## Calculated elastic constant C11, formation energy and volume per atom of crystals that contain oxygen

For 10 crystals that contain oxygen, the elastic constant C11, formation energy and volume per atom were calculated with r2SCAN using the unnamed code, and the results are given in the following table. The mean atomic mass did not come from the calculations. It was obtained directly from the formula of each crystal.

```
crystal	structure	C11 (GPa)	formation energy (eV/atom)	mean atomic mass (u)	volume per atom (Å³)
BaSiO3	cubic perovskite	289.8	-2.722	42.68	10.893
Y2CuO4	I4/mmm	312.8	-2.958	43.62	12.280
BaTiO3	cubic perovskite	315.3	-3.404	46.64	12.743
CdBiO3	R3	207.8	-1.150	73.88	14.411
BaGeO3	cubic perovskite	276.2	-2.307	51.59	12.019
Cd2BiSbO6	R3	227.2	-1.393	65.16	13.665
CdSbO3	R3	182.6	-1.344	56.43	13.525
SnO2	fluorite	558.2	-1.589	50.24	10.842
Sc2CuO4	I4/mmm	397.7	-2.789	31.06	10.574
CeO2	fluorite	363.9	-3.717	57.37	13.396
```

The elastic constant C11 ranged from 182.6 GPa for CdSbO3 to 558.2 GPa for SnO2. Crystals with a larger volume per atom tended to have a lower elastic constant C11. One exception was CeO2, whose volume per atom of 13.396 Å³ was larger than the 10.893 Å³ of BaSiO3, while its elastic constant C11, 363.9 GPa, was higher than that of BaSiO3, 289.8 GPa.